**Computed band gap and formation energy for crystals that contain scandium**

We calculated the band gap and formation energy of 6 crystals that contain scandium. The calculations used PBEsol and were run in Quantum ESPRESSO. The formula alone gives the mean atomic mass. No calculation was needed for it.

| crystal | band gap (eV) | formation energy (eV/atom) | mean atomic mass (u) |
|---|---|---|---|
| YSc3B8 (P6/mmm) | 0.0 | -0.8044 | 25.9 |
| NaScTe2 (I4/mcm) | 0.6 | -0.9619 | 80.8 |
| Y2Sc5N7 (Immm) | 0.0 | -1.9868 | 35.8 |
| MgSc2In2CdO8 (Pm) | 1.7 | -2.2954 | 41.7 |
| Sc4ZnCdO8 (R3m) | 3.3 | -2.8562 | 34.7 |
| LaScAl2O6 (R32) | 3.8 | -3.2973 | 33.4 |

In general, a higher formation energy goes with a smaller band gap. Compare NaScTe2 with Y2Sc5N7. The formation energy is -0.9619 eV/atom for NaScTe2 and -1.9868 eV/atom for Y2Sc5N7. The band gap is 0.6 eV for NaScTe2 and 0.0 eV for Y2Sc5N7, so it is larger for the crystal with the higher formation energy. The 3 crystals that contain oxygen have a mean band gap of 2.9 eV. The others have a mean of 0.2 eV.